## Comparing band gap and effective hole mass across crystals of space group P-43m

For this part of the report we calculated the band gap and effective hole mass of 6 crystals of space group P-43m using PBE in ABINIT 10.8.3, and the results are collected in the table. The structures we used were relaxed beforehand with a different method, PBEsol. We did not need any calculation for the mean atomic mass, because it comes straight from the formula.

| crystal | mean atomic mass (u) | band gap (eV) | hole mass (mₑ) |
|---|---|---|---|
| GaB3P4 | 28 | 0.377 | 0.245 |
| Si5Sn3 | 62 | 0.478 | 0.153 |
| Ga3BP4 | 43 | 1.169 | 0.317 |
| Al4AsP3 | 34 | 1.289 | 0.319 |
| Al4As3P | 45 | 1.350 | 0.264 |
| GaAl3N4 | 26 | 3.446 | 0.633 |

When we compare the band gap with the effective hole mass, we see that a larger band gap usually comes with a larger effective hole mass. One case that goes against this is Si5Sn3 compared with GaB3P4. With a band gap of 0.478 eV against 0.377 eV, Si5Sn3 has the larger band gap, but its effective hole mass of 0.153 mₑ is smaller than the 0.245 mₑ of GaB3P4. We split the table into the 3 crystals that contain aluminium and the others. The mean effective hole mass is 0.405 mₑ for the first group and 0.238 mₑ for the second. Of all the crystals in the table, GaAl3N4 has the largest effective hole mass (0.633 mₑ) and Si5Sn3 the smallest (0.153 mₑ).

With PBE, calculated band gaps tend to come out smaller than the measured values.